## Point defects in crystals that contain tin: maximum gap near the Fermi level and distance to the site's neighbours

The table lists the maximum gap near the Fermi level and distance to the site's neighbours of 9 point defects in crystals that contain tin, all calculated with PBEsol in VASP.

| crystal | crystal structure | defect | max. gap near the Fermi level (eV) | mean distance to neighbours (Å) |
|---|---|---|---|---|
| HfZn2SnO6 | R3 | In-doped, cell of 40 atoms | 2.3 | 2.112 |
| Si4GeSnN8 | Pm | 6.25% S | 2.2 | 2.258 |
| HfSnO4 | Cmmm | Sb-doped, cell of 24 atoms | 1.5 | 2.102 |
| CsRbSnI6 | F-43m | Al-doped, cell of 36 atoms | 1.4 | 2.745 |
| SnO2 | P4_2/mnm | Al-doped, cell of 24 atoms | 1.3 | 1.949 |
| SiGe2SnO8 | Imm2 | Sb-doped, cell of 36 atoms | 1.1 | 2.042 |
| SnPb3S4 | Cmmm | Al-doped, cell of 32 atoms | 0.4 | 2.593 |
| Si3Ge5Sn2 | C2 | 6.67% C | 0.3 | 2.116 |
| Cu2ZnSnSe4 | I-42m | Al-doped, cell of 32 atoms | 0.3 | 2.433 |

Knowing the maximum gap near the Fermi level of a crystal in this table tells us little about its distance to the site's neighbours. The distance to the site's neighbours ranges from 1.949 Å for Al-doped SnO2 to 2.745 Å for Al-doped CsRbSnI6.